### Mean nearest-neighbour distance and bulk modulus in crystals that contain tellurium

The table lists mean nearest-neighbour distance and bulk modulus for 15 crystals that contain tellurium. All values were calculated with PBE+D3(BJ) in VASP 6.6.1.

\begin{tabular}{lrrr}
\hline
crystal & structure & mean nearest-neighbour distance (Å) & bulk modulus (GPa) \\
\hline
HfTe2 & P6\_3mc & 2.87 & 30.1 \\
LaAlTe3 & P3m1 & 2.81 & 29.4 \\
BiPTe2S & R3m & 2.81 & 42.3 \\
HfTiTe4 & P-3m1 & 2.81 & 36.5 \\
Sc2Te2Se & R3m & 2.77 & 35.5 \\
AlInTe2 & P-6m2 & 2.72 & 24.7 \\
NiSbTe4 & P2/m & 2.70 & 58.2 \\
HfTeS & P6\_3mc & 2.66 & 35.8 \\
BeTe & rock salt & 2.64 & 74.8 \\
NiTe2 & P6\_3/mmc & 2.58 & 49.5 \\
WMoTe2S2 & P-6m2 & 2.57 & 58.2 \\
ReWTeSe3 & P3m1 & 2.56 & 53.8 \\
Zn3Te2Se & P3m1 & 2.54 & 52.8 \\
ReTeS & R3m & 2.50 & 54.5 \\
W2TeS3 & Pmn2\_1 & 2.46 & 59.6 \\
\hline
\end{tabular}

There is a tendency here. Crystals with a higher bulk modulus mostly show a smaller mean nearest-neighbour distance. BeTe goes against this. Its bulk modulus is higher than that of Zn3Te2Se, 74.8 GPa against 52.8 GPa. Yet its mean nearest-neighbour distance is larger: 2.64 Å against 2.54 Å. Of all the crystals here, BeTe has the highest bulk modulus. Its value is 74.8 GPa. The lowest bulk modulus is that of AlInTe2, 24.7 GPa. Whether each crystal can be made is a separate question. Calculations like these leave it open. Some of the crystals exist only on paper.